None of the values in this table are measured. The band gaps of these 9 crystals of space group P2 come from WC calculations carried out in Quantum ESPRESSO. The structures used here had already been relaxed with another method, r2SCAN. One column is not a result of the calculations at all: the mean atomic mass is given by the formula.

| crystal | band gap (eV) | mean atomic mass (u) |
|---|---|---|
| ZrSiGeO6 | 4.679 | 32.0 |
| ZrHfGe2O8 | 3.537 | 45.2 |
| TaNbAl2O8 | 3.305 | 38.0 |
| Zr2HfTiO8 | 2.984 | 44.7 |
| TaAl2BiO8 | 1.583 | 47.7 |
| GeSn3Pb4 | 0.000 | 157.2 |
| AlGa2InP2N2 | 0.000 | 46.4 |
| Si4GeSn3 | 0.000 | 67.6 |
| TiV2WO8 | 0.000 | 38.5 |

Compare band gap and mean atomic mass and you find that the larger the band gap, the lower the mean atomic mass, in most but not all cases. TaAl2BiO8 and TiV2WO8 run against this: TaAl2BiO8 has the larger band gap (1.583 eV against 0.000 eV), yet its mean atomic mass is higher (47.7 u against 38.5 u). If we split the table, the 3 crystals that contain zirconium average 3.733 eV in band gap, and the rest average 0.815 eV.